Band gaps of crystals that contain gallium

We calculated the band gaps of 19 crystals that contain gallium with PBE+D3(BJ) in GPAW 26.7.0, and the results are listed below. The atomic positions and cell shapes were relaxed in advance, using PBE. The mean atomic mass is fixed by the formula, so it is not a calculated result like the rest. A calculation of this kind cannot tell us whether a crystal can be made, and some of the crystals listed here exist only on paper.

```
crystal	mean atomic mass (u)	band gap (eV)
AlGa3Cu4O8 (P-3m1)	39	0.920
Al5GaAs6 (P31m)	55	1.357
Al2GaInSe6 (R3)	71	0.000
GaAlAs2 (R3m)	62	0.714
Al2Ga3As3N2 (Imm2)	52	0.000
GaAlSb2 (R3m)	85	0.179
Ga2AsP (P-4m2)	61	0.852
Ga2O3 (R-3c)	37	2.360
Al3GaO6 (R3)	25	4.544
Ga2SbP (Pmn2_1)	73	0.000
BaLiGaF6 (P-31m)	36	0.000
Al3Ga3In2As6N2 (C2)	62	0.000
GaBi (zinc blende)	139	0.000
AlGa2N3 (P3m1)	35	2.287
GaInAsN (Pmm2)	68	0.000
Ga2O3 (Pbcn)	37	2.130
Al3GaAs2N2 (Cmm2)	41	0.000
GaAlP2 (R3m)	40	1.630
AlGaO3 (C2/m)	29	2.987
```

- With only one element changing down its group, the band gap drops steadily: GaAlP2 1.630 eV, GaAlAs2 0.714 eV, GaAlSb2 0.179 eV.
- As a rule of thumb, the mean atomic mass tends to be lower where the band gap is larger. There are exceptions.
- Not every crystal fits, though. Al5GaAs6 has a larger band gap than BaLiGaF6 (1.357 eV against 0.000 eV), yet a higher mean atomic mass (55 u against 36 u).
- GaAlAs2 and Al3GaAs2N2 also go against the trend: GaAlAs2 has the larger band gap (0.714 eV against 0.000 eV), yet its mean atomic mass of 62 u is higher than the 41 u of Al3GaAs2N2.
- If we split the table, the 5 crystals that contain oxygen come to a mean band gap of 2.588 eV, against 0.501 eV for all others.